### Crystals of space group P4/mmm and their Young's modulus and density

This table gives Young's modulus and density for 15 crystals of space group P4/mmm. The values are not measured. They were calculated with SevenNet-l3i5, using SevenNet 0.13.0.

| crystal | Young's modulus (GPa) | density (g/cm³) |
|---|---|---|
| HfNbNi2 | 79 | 10.43 |
| Ti2TaAl3 | 85 | 5.98 |
| Mg3ZnSe3S | 90 | 4.26 |
| CsLaSb2O7 | 97 | 5.78 |
| TaTeF2 | 98 | 6.29 |
| Mn6GeSn | 149 | 7.99 |
| HfV3N4 | 162 | 8.41 |
| Sr2FeBiO6 | 177 | 6.33 |
| RbLaZr2O6 | 203 | 5.67 |
| Ba3Hf2TaO9 | 222 | 8.29 |
| Fe5Co4Pt | 222 | 10.57 |
| Co7W | 247 | 10.82 |
| Na2TaNbO6 | 252 | 5.41 |
| ZrVB2 | 257 | 5.37 |
| TiMoCN | 304 | 7.05 |

The highest Young's modulus in the table belongs to TiMoCN (304 GPa), and the lowest to HfNbNi2 (79 GPa). There is no clear trend linking the Young's modulus to the density in this set of crystals.